This data set lists the density and mean nearest-neighbour distance of 7 crystals of three elements, all calculated with PET-OMAD-S in UPET 0.3.1.

| crystal | structure | density (g/cm³) | mean nearest-neighbour distance (Å) |
|---|---|---|---|
| W3MoO12 | P4 | 6.4 | 1.824 |
| Hf3TiH8 | I4/mmm | 10.1 | 1.957 |
| Sc2CS | P3m1 | 2.9 | 2.195 |
| MgSiSb2 | R3m | 4.1 | 2.606 |
| MgSnAs2 | I-42d | 4.4 | 2.616 |
| In5AgSe8 | F-43m | 6.0 | 2.635 |
| Pt2RhTe6 | C2/m | 9.6 | 2.665 |

The density ranges from 2.9 g/cm³ for Sc2CS to 10.1 g/cm³ for Hf3TiH8. In this table, the density and the mean nearest-neighbour distance show no clear relation to each other.